**Computed values of density of states near the Fermi level, density and volume per atom for crystals that contain silicon**

The table below lists the density of states near the Fermi level, density and volume per atom of 6 crystals that contain silicon, calculated with WC in ABINIT 10.8.3. The column for mean atomic mass requires no calculation of the kind described above. It is determined by the formula.

```
crystal          mean atomic mass (u)  DOS within 0.2 eV of the Fermi level (states/eV per atom)  density (g/cm³)  volume per atom (Å³)
NbSiC2 (P6_3mc)                  36.3                                                       0.41              5.0                 12.15
WSi2 (I4/mmm)                    80.0                                                       0.09              9.9                 13.44
WSi2 (P6/mmm)                    80.0                                                       0.41              9.6                 13.87
Pt2Si (I4/mmm)                  139.4                                                       0.25             15.0                 15.44
WSi2 (fluorite)                  80.0                                                       0.78              8.0                 16.67
YSi2 (P6/mmm)                    48.4                                                       0.60              4.3                 18.67
```

In most cases, a crystal with a higher density of states near the Fermi level has a lower density. Comparing Pt2Si with WSi2 (I4/mmm) gives a counterexample. The density of states near the Fermi level is higher for Pt2Si (0.25 states/eV per atom against 0.09 states/eV per atom), while the density is higher (15.0 g/cm³ against 9.9 g/cm³). WSi2 (fluorite) shows the highest density of states near the Fermi level, 0.78 states/eV per atom, whereas WSi2 (I4/mmm) shows the lowest, 0.09 states/eV per atom.